**Overview of band gaps in crystals that contain yttrium**

The table lists the band gaps of 8 crystals that contain yttrium, calculated with PBE in GPAW 26.7.0. The crystal structures were relaxed beforehand with a different method, PBEsol. Unlike the other columns, the mean atomic mass comes directly from the formula, not from the calculations.

```
crystal           mean atomic mass (u)  band gap (eV)
Y2Ni2BiSb (R3m)                 104.32           0.26
BaY2Zr (P-6m2)                  101.59           0.00
YAlGe (I4_1md)                   62.84           0.00
Y2MoGeS8 (I-4m2)                 50.24           0.71
YGa2InN4 (P2/m)                  49.90           0.30
YTi2Si2 (P-3m1)                  48.16           0.00
Y2O3 (Ia-3)                      45.16           4.28
YSc4BN6 (P4mm)                   30.30           0.00
```

The data give no sign of a clear connection between mean atomic mass and band gap.